# Table of longitudinal speed of sound, maximum zone-centre phonon frequency without LO shift and shear modulus for crystals of space group C2/m that contain oxygen

Calculations with r2SCAN in the unnamed code yield the longitudinal speed of sound, maximum zone-centre phonon frequency without LO shift and shear modulus of 19 crystals of space group C2/m that contain oxygen, which the table collects.

```
crystal     longitudinal speed of sound (km/s)  max. phonon at Γ, no LO shift (cm⁻¹)  shear modulus (GPa)
GeSn3O8                                   7.26                                783.67                  107
ScIn2Cu3O6                                5.82                                677.62                   41
Mg2ZnHg3O6                                4.17                                674.07                   26
InAu7O4                                   2.73                                581.30                    5
Cs2CuAuO2                                 2.29                                607.71                    6
Mg2CdHg3O6                                3.99                                669.99                   23
TiO2                                      8.83                                851.04                   68
Li3Ag5O4                                  3.39                                864.16                   11
BaMg2Hg3O6                                3.88                                677.12                   26
InCu7O4                                   4.07                                656.62                    8
MgNb2O6                                   6.33                                870.70                   50
ZnSnO3                                    5.72                                690.24                   51
LaInCu2O4                                 5.18                                663.91                   27
MgTa2O6                                   5.19                                872.86                   53
Tl2CuAuO2                                 1.79                                622.27                    5
Rb2CuAuO2                                 2.53                                609.19                    8
ZnWO3                                     5.22                                772.92                   49
Si3GeO8                                  10.83                                930.95                  203
Sr4GeSnO8                                 6.36                                787.18                   76
```

Of the crystals in the table, Si3GeO8 has the highest maximum zone-centre phonon frequency without LO shift, 930.95 cm⁻¹, and InAu7O4 the lowest maximum zone-centre phonon frequency without LO shift, 581.30 cm⁻¹. The shear modulus and the maximum zone-centre phonon frequency without LO shift mostly rise together: crystals with a higher shear modulus usually show a higher maximum zone-centre phonon frequency without LO shift. ScIn2Cu3O6 and Li3Ag5O4 go against this tendency: ScIn2Cu3O6 has the higher shear modulus of the two (41 GPa against 11 GPa), yet its maximum zone-centre phonon frequency without LO shift, 677.62 cm⁻¹, is lower than that of Li3Ag5O4, 864.16 cm⁻¹. For MgNb2O6 and ZnSnO3, the shear modulus is almost the same (50 GPa and 51 GPa), while the maximum zone-centre phonon frequency without LO shift is 870.70 cm⁻¹ for the first and 690.24 cm⁻¹ for the second.